## Crystals of space group R-3m: band gaps

The table lists band gaps for 8 crystals of space group R-3m, calculated with PBEsol+SOC in GPAW. Prior to these calculations, all structures were relaxed with PBE. Mean atomic masses are obtained from the formulas, not from the calculations.

```
crystal	band gap (eV)	mean atomic mass (u)
Rb4Au7Sn2	0.00	151
Hf8C5	0.00	114
Al2Cu3Pt3	0.00	104
CuAuO2	0.00	73
ScInN2	1.81	47
YCuO2	2.54	46
ScGaN2	1.37	36
ScAlN2	0.69	25
```

Going down the group in the series ScAlN2 0.69 eV, ScGaN2 1.37 eV, ScInN2 1.81 eV, the band gap increases monotonically. On the whole, band gap decreases as mean atomic mass increases. Entries with a higher mean atomic mass mostly show a smaller band gap. ScInN2 and ScAlN2 deviate from this tendency. ScInN2 has the higher mean atomic mass of the two (47 u against 25 u), yet its band gap is larger than that of ScAlN2 (1.81 eV against 0.69 eV).